Minimum optical phonon frequency and Poisson's ratio for a set of crystals that contain oxygen

For 10 crystals that contain oxygen, the table gives the minimum optical phonon frequency and Poisson's ratio. The calculations used MACE-MPA-0 as implemented in MACE.

| crystal | structure | min. optical phonon at Γ (cm⁻¹) | Poisson's ratio |
|---|---|---|---|
| TiSiO4 | P-3m1 | -189.1 | 0.3860 |
| MgPbO3 | R3c | 118.0 | 0.2763 |
| Ba2SnPbO6 | Fm-3m | -108.0 | 0.2636 |
| In2CuO4 | spinel | 70.6 | 0.3340 |
| ScAl2InO6 | P-3m1 | 109.9 | 0.2833 |
| ZrHf3O8 | C222 | 99.9 | 0.3793 |
| TaSbO5 | P2/m | -141.6 | 0.2682 |
| SiGeO4 | F-43m | -120.5 | 0.3514 |
| InCuO2 | R-3m | 112.0 | 0.3660 |
| IrRu3O8 | P2/m | 100.5 | 0.3530 |

The minimum optical phonon frequency is highest for MgPbO3 and lowest for TiSiO4. We find no clear link between the Poisson's ratio and the minimum optical phonon frequency here.

A negative entry in the phonon table marks an imaginary frequency. The corresponding structure is therefore not stable in the form shown.